We calculated the band gap, effective hole mass and effective electron mass of 7 crystals of space group Amm2 with LDA, using GPAW. The results are shown in the table below. The crystal structures used here were relaxed beforehand with a different method, rev-vdW-DF2. Unlike the other columns, the mean atomic mass needs no calculation of this kind. We can work it out from the formula alone.

```
crystal    band gap (eV)  hole mass (mₑ)  mean atomic mass (u)  electron mass (mₑ)
Ge2SeS               0.4            0.11                 64.07                0.24
In2ICl               1.0            0.32                 98.00                0.25
Tl2ICl               1.5            0.35                142.78                0.49
MoSiH4N2             1.3            0.87                 19.51                1.69
MoSiBr4N2            1.4            0.92                 58.96                1.07
MoSiN2Cl4            1.6            1.15                 36.73                1.22
Co2Br5Cl             0.5            3.29                 69.10                1.20
```

The effective hole mass spans a range from 0.11 mₑ for Ge2SeS up to 3.29 mₑ for Co2Br5Cl. These are the smallest and largest values in the table. As a rule, crystals with a larger effective hole mass also have a larger effective electron mass, though the rule does not hold in every case. Co2Br5Cl does not follow this pattern. Its effective hole mass of 3.29 mₑ is larger than the 0.87 mₑ of MoSiH4N2, yet its effective electron mass, 1.20 mₑ, is smaller than that of MoSiH4N2 (1.69 mₑ).

With LDA, calculated band gaps are usually somewhat smaller than measured ones. It is worth keeping in mind that these calculations do not show whether every crystal here can be made. Some are known only on paper.